# Defect formation energy and maximum gap near the Fermi level of oxygen vacancies

Here we compare 14 oxygen vacancies. For each, the table gives the defect formation energy and maximum gap near the Fermi level. These were calculated with r2SCAN+D4, using the unnamed code.

```
crystal     crystal structure                                                     defect  defect formation energy (eV)  max. gap near the Fermi level (eV)
Mg3Zn2O5                 R-3m                 O vacancy (next to 6 Mg), cell of 39 atoms                           7.5                               1.250
MgZnO2                   R-3m                 O vacancy (next to 6 Mg), cell of 31 atoms                           7.5                               1.042
ThSiO4               I4_1/amd                                O vacancy, cell of 35 atoms                           6.4                               3.193
Ba2SiO4                  Pnma                  O vacancy (site 1 of 3), cell of 27 atoms                           6.2                               2.609
MgZnSiO4                 Imma  O vacancy (next to 1 Mg, 1 Si and 2 Zn), cell of 27 atoms                           5.7                               1.799
AlGa3O6                    R3                  O vacancy (site 1 of 2), cell of 39 atoms                           5.5                               3.445
Mg2Zn5O7                  R3m                  O vacancy (site 6 of 7), cell of 41 atoms                           4.8                               1.228
InGaZnO4                 Imma  O vacancy (next to 2 Ga, 1 In and 1 Zn), cell of 27 atoms                           4.8                               1.859
In4AsPO10                  P1                 O vacancy (site 6 of 10), cell of 31 atoms                           4.7                               2.369
LaAgO2               P6_3/mmc                                O vacancy, cell of 31 atoms                           4.6                               1.808
MgZn3Cd2O6                 Cm                  O vacancy (site 1 of 6), cell of 35 atoms                           2.6                               1.847
Bi2SeO5                  Aem2                  O vacancy (site 4 of 6), cell of 31 atoms                           2.6                               2.037
K2O              antifluorite                                O vacancy, cell of 47 atoms                           1.4                               1.507
ZnO               zinc blende                                O vacancy, cell of 31 atoms                           0.8                               2.234
```

The range of the maximum gap near the Fermi level runs from 1.042 eV for the O vacancy in MgZnO2 to 3.445 eV for the O vacancy in AlGa3O6. The defect formation energy and the maximum gap near the Fermi level show no clear relation in this table. The mean maximum gap near the Fermi level is 1.433 eV for the 5 crystals that contain magnesium. It is 2.340 eV for the others.